Elastic constant C12 and elastic constant C11 of crystals that contain oxygen

For 12 crystals that contain oxygen, the elastic constant C12 and elastic constant C11 were calculated with SevenNet-l3i5 in SevenNet 0.13.0, and the table gathers the results.

| crystal | structure | C12 (GPa) | C11 (GPa) |
|---|---|---|---|
| GaInBi2O6 | P-3m1 | 197 | 51.9 |
| NaAuO | P4/mmm | 29 | 52.5 |
| MgZn3GeO6 | R3m | 225 | 88.0 |
| GaCuO2 | P3m1 | 91 | 140.1 |
| Ti2CdGeO6 | R3 | 94 | 179.7 |
| Li2TaNbO6 | R3 | 62 | 186.3 |
| TiNbPb2O6 | P4/mmm | 98 | 285.9 |
| NbAlO4 | I-4m2 | 116 | 304.6 |
| Ba3Hf2TaO9 | P4/mmm | 91 | 308.9 |
| La2TiNiO6 | P4/mmm | 114 | 317.7 |
| MgZnSi2O6 | R3 | 151 | 398.2 |
| KNaTa2O6 | P4/mmm | 76 | 418.1 |

Knowing the elastic constant C11 of a crystal here says little about its elastic constant C12.